Listed below are the calculated outward shift of the neighbours, maximum shift of a host atom and defect formation energy of 12 point defects in crystals that contain indium. The calculations were done with PBE in GPAW 26.7.0.

```
crystal     crystal structure                                                                       defect  mean outward shift of neighbours (Å)  max. shift of a host atom (Å)  defect formation energy (eV)
YAl2InN4                P-42m                                                  Y vacancy, cell of 31 atoms                                 0.086                          0.141                          7.85
In6As5P                  P3m1                                   In vacancy (site 1 of 6), cell of 35 atoms                                -0.336                          0.403                          3.23
InP               zinc blende                                           P-on-In antisite, cell of 32 atoms                                -0.116                          0.116                          2.74
AlInCu2Se4                I-4                                                 In vacancy, cell of 31 atoms                                -0.166                          0.178                          2.30
AlInAs2                 P-4m2   As-on-Al antisite, +2% biaxial strain in the (001) plane, cell of 32 atoms                                 0.130                          0.131                          1.96
AlGaInAs3                P3m1                                          As-on-Ga antisite, cell of 24 atoms                                 0.091                          0.110                          1.73
In2TeC                    R3m  In-on-Te antisite, −1% biaxial strain in the (0001) plane, cell of 28 atoms                                -0.136                          0.282                          1.26
Zr2Al3In3               P-4m2            In-on-Al antisite (next to 4 Al, 4 In and 4 Zr), cell of 32 atoms                                 0.055                          0.070                          0.35
Y2ScInN4                I-4m2                                           Y-on-Sc antisite, cell of 32 atoms                                 0.062                          0.089                          0.18
In4As3P                   R3m                             P-on-As antisite (site 1 of 3), cell of 32 atoms                                -0.058                          0.076                          0.00
AlIn3As4                 Pmm2                            Al-on-In antisite (site 1 of 2), cell of 32 atoms                                -0.144                          0.146                         -0.41
GaInBiAs                  R3m                                          As-on-Bi antisite, cell of 28 atoms                                -0.193                          0.196                         -0.50
```

The defect formation energy does not follow the maximum shift of a host atom in any obvious way here. Among the crystals in the table, the Y vacancy in YAl2InN4 has the highest defect formation energy (7.85 eV) and the As-on-Bi antisite in GaInBiAs has the lowest defect formation energy (-0.50 eV).